For 15 sheets that contain sulfur, the band gap, ionisation energy and electron affinity were calculated with r2SCAN+rVV10 in VASP and are given in the table. The crystal structures were relaxed with r2SCAN+D3(BJ) before these calculations.

| crystal | form | band gap (eV) | ionisation energy (eV) | electron affinity (eV) |
|---|---|---|---|---|
| HfTiSe2S2 | 3 layers | 0.3 | 5.9 | 5.57 |
| WMo3S8 | single layer | 1.8 | 6.1 | 4.29 |
| Hf2TeSe2S | single layer | 0.4 | 5.2 | 4.84 |
| Bi2Te2S | turned 180°, Te over Te | 1.0 | 5.5 | 4.51 |
| ZrHfS4 | single layer | 1.5 | 6.8 | 5.22 |
| SrBiS2F | 2 layers | 0.9 | 5.3 | 4.42 |
| GaS | 2 layers | 2.5 | 6.1 | 3.62 |
| MoSeS | single layer | 1.7 | 5.8 | 4.13 |
| WMoS4 | single layer | 1.9 | 6.1 | 4.20 |
| HfSnSe2S2 | 2 layers | 0.1 | 6.4 | 6.29 |
| ZrSnS4 | 3 layers | 0.5 | 6.9 | 6.40 |
| In2SeS | 2 layers | 1.7 | 6.1 | 4.47 |
| Cu2WS4 | single layer | 1.8 | 5.9 | 4.09 |
| Pt2SnS6 | 2 layers | 1.5 | 6.4 | 4.87 |
| Bi2S3 | 2 layers | 1.1 | 6.4 | 5.27 |

Where the electron affinity is larger, the band gap is usually smaller. ZrHfS4 does not follow this tendency. Compared with SrBiS2F, it has the larger electron affinity (5.22 eV against 4.42 eV), but the larger band gap (1.5 eV against 0.9 eV).